## Exercise: comparing Young's modulus and elastic constant C13 across crystals of space group P4/mmm that contain silicon

The table below lists the Young's modulus and elastic constant C13 of 8 crystals of space group P4/mmm that contain silicon, all calculated with MACE-MPA-0 in MACE.

```
crystal     Young's modulus (GPa)  C13 (GPa)
SiSnSb2                        23       52.2
Ni3RuSi8                      113      154.0
Co2NiRuSi8                    125      166.1
ZnPt5Si                       177      149.5
HfTaSi2                       183       22.3
ZrHfSiB                       189       17.3
ZrTaSi2                       189       10.7
TiTaSi2                       192        9.7
```

The elastic constant C13 ranges from 9.7 GPa for TiTaSi2 up to 166.1 GPa for Co2NiRuSi8. On the whole, the elastic constant C13 decreases as the Young's modulus increases. A case that runs against it is Co2NiRuSi8, whose Young's modulus of 125 GPa exceeds the 23 GPa of SiSnSb2, while its elastic constant C13 of 166.1 GPa is higher than the value for SiSnSb2, 52.2 GPa. Of the crystals in the table, 3 contain tantalum. Their mean elastic constant C13 is 14.2 GPa, compared with 107.8 GPa for all the others. When one element is replaced by the one below it in the periodic table, the elastic constant C13 goes up each time (TiTaSi2 9.7 GPa, ZrTaSi2 10.7 GPa, HfTaSi2 22.3 GPa).